Listed below are 8 crystals that contain zirconium with their minimum optical phonon frequency, bulk modulus and minimum direct gap, as obtained from PBE+D3(BJ) calculations in VASP.

\begin{tabular}{lrrrr}
\hline
crystal & structure & min. optical phonon at Γ (cm⁻¹) & bulk modulus (GPa) & minimum direct gap (eV) \\
\hline
ZrBrN & Pmmn & 54 & 40.1 & 1.810 \\
Zr2Se3S & P3m1 & 30 & 37.7 & 0.888 \\
ZrTiCl8 & P2 & 45 & 12.5 & 2.509 \\
ZrIN & Pmmn & 40 & 40.1 & 1.253 \\
ZrNCl & Pmmn & 78 & 42.4 & 1.841 \\
ZrPtS4 & P2/m & -119 & 41.8 & 0.829 \\
ZrPtS4 & P3m1 & 27 & 46.0 & 1.157 \\
ZrHfSe3S & P3m1 & 27 & 37.3 & 0.921 \\
\hline
\end{tabular}

Crystals with a larger minimum direct gap tend to have a higher minimum optical phonon frequency. Against the trend, ZrPtS4 (P3m1), although its minimum direct gap (1.157 eV) is larger than that of Zr2Se3S (0.888 eV), has a minimum optical phonon frequency of 27 cm⁻¹, which is lower than the 30 cm⁻¹ of Zr2Se3S. ZrPtS4 (P2/m) has the lowest minimum optical phonon frequency in the table, at -119 cm⁻¹. The highest minimum optical phonon frequency, 78 cm⁻¹, is found for ZrNCl. Splitting the table into the 4 crystals that contain sulfur and the rest gives a mean minimum optical phonon frequency of -9 cm⁻¹ for the first group and 54 cm⁻¹ for the second. Where a frequency in the table is negative, the mode is imaginary. This indicates that the structure, as given, is not stable.